The minimum direct gaps of crystals of three elements

Collected here are the minimum direct gaps of 11 crystals of three elements, as obtained from vdW-DF calculations in SIESTA 5.4.2. The crystal structures had been relaxed beforehand with PBE+D3(BJ). The mean atomic mass follows from the chemical formula alone and is not a result of the calculations.

| crystal | mean atomic mass (u) | minimum direct gap (eV) |
|---|---|---|
| ZnB2I8 (P-3m1) | 100 | 0.45 |
| ZrHfS4 (P2_1/m) | 66 | 0.94 |
| MoSeS (P-6m2) | 69 | 0.95 |
| MgSn5O6 (Cm) | 59 | 1.42 |
| CaB2I8 (P-3m1) | 98 | 1.43 |
| WMoS4 (R3m) | 68 | 1.58 |
| MgSn3O4 (Amm2) | 56 | 2.11 |
| CrMoO6 (Pm) | 30 | 2.37 |
| Al2SeS (P-3m1) | 41 | 2.57 |
| MgZrO3 (P4mm) | 33 | 2.99 |
| ZnSiO3 (C2/m) | 28 | 3.45 |

In most cases, a crystal with a higher mean atomic mass has a smaller minimum direct gap. An exception to the tendency is found in CaB2I8 and ZrHfS4, where the mean atomic mass is higher for CaB2I8 (98 u versus 66 u) while the minimum direct gap of CaB2I8 is larger (1.43 eV versus 0.94 eV). Taken on their own, the 5 crystals that contain oxygen give a mean minimum direct gap of 2.47 eV, against 1.32 eV for the rest.